## Calculated density, band gap and volume per atom for crystals that contain sodium

Using VASP with LDA, we calculated the density, band gap and volume per atom for 13 crystals that contain sodium. The table shows what came out. The mean atomic mass in the table is not a result of the calculations. It follows directly from the formula.

| crystal | mean atomic mass (u) | density (g/cm³) | band gap (eV) | volume per atom (Å³) |
|---|---|---|---|---|
| NaHF2 (R-3m) | 15.5 | 2.352 | 6.87 | 10.9 |
| NaF (rock salt) | 21.0 | 3.061 | 6.44 | 11.4 |
| NaCl (rock salt) | 29.2 | 2.372 | 5.08 | 20.5 |
| NaH (rock salt) | 12.0 | 1.545 | 3.54 | 12.9 |
| Na3HSe (Pm-3m) | 29.8 | 2.891 | 2.90 | 17.1 |
| Na2S (antifluorite) | 26.0 | 1.989 | 2.49 | 21.7 |
| NaH (CsCl type) | 12.0 | 1.680 | 0.55 | 11.9 |
| NaAl (CsCl type) | 25.0 | 1.907 | 0.00 | 21.8 |
| Na3Hg (I4/mmm) | 67.4 | 4.443 | 0.00 | 25.2 |
| Na3Lu (Cu3Au type) | 61.0 | 3.302 | 0.00 | 30.7 |
| Na2Au (I4/mcm) | 81.0 | 5.811 | 0.00 | 23.1 |
| NaAg (rock salt) | 65.4 | 4.535 | 0.00 | 24.0 |
| K3Na (Fm-3m) | 35.1 | 1.058 | 0.00 | 55.0 |

Crystals with a larger volume per atom mostly have a smaller band gap. Not every pair fits. NaCl has a volume per atom of 20.5 Å³ and NaH (CsCl type) one of 11.9 Å³, so the volume per atom of NaCl is larger, but the band gap of NaCl is larger: 5.08 eV, compared with 0.55 eV for NaH (CsCl type). LDA usually gives volumes slightly smaller than measured ones, and so densities that are slightly too high.